Calculated maximum atomic spin moment and volume per atom for crystals that contain indium

We report the maximum atomic spin moment and volume per atom of 10 crystals that contain indium. Each value was calculated with PBE, as implemented in VASP.

\begin{tabular}{lrr}
\hline
crystal & max. spin moment of an atom (μB) & volume per atom (Å³) \\
\hline
GdLuIn2 (Heusler) & 6.82 & 26.45 \\
ScIn2Ni2 (P4/nmm) & 0.00 & 19.00 \\
GdGa2InO6 (Cm) & 6.77 & 13.00 \\
ZrCr4In8 (Fmm2) & 3.14 & 21.02 \\
Lu5In4Co2 (Pbam) & 0.00 & 22.11 \\
KIn2Co4 (I4/mcm) & 1.40 & 18.84 \\
LaIn6Ni7 (Ibam) & 0.00 & 17.06 \\
Sc5In4Ni2 (Pbam) & 0.01 & 20.07 \\
LaIn4Ni2 (Pnma) & 0.00 & 21.05 \\
Mg15V11InPb2 (Cm) & 2.17 & 19.26 \\
\hline
\end{tabular}

GdLuIn2 and GdGa2InO6 have nearly the same maximum atomic spin moment (6.82 μB and 6.77 μB) but clearly different values of the volume per atom (26.45 Å³ and 13.00 Å³). The maximum atomic spin moment and the volume per atom show no clear relation in this set. Separating the 4 crystals that contain nickel from the rest gives a mean maximum atomic spin moment of 0.00 μB for this group and 3.38 μB for the remainder.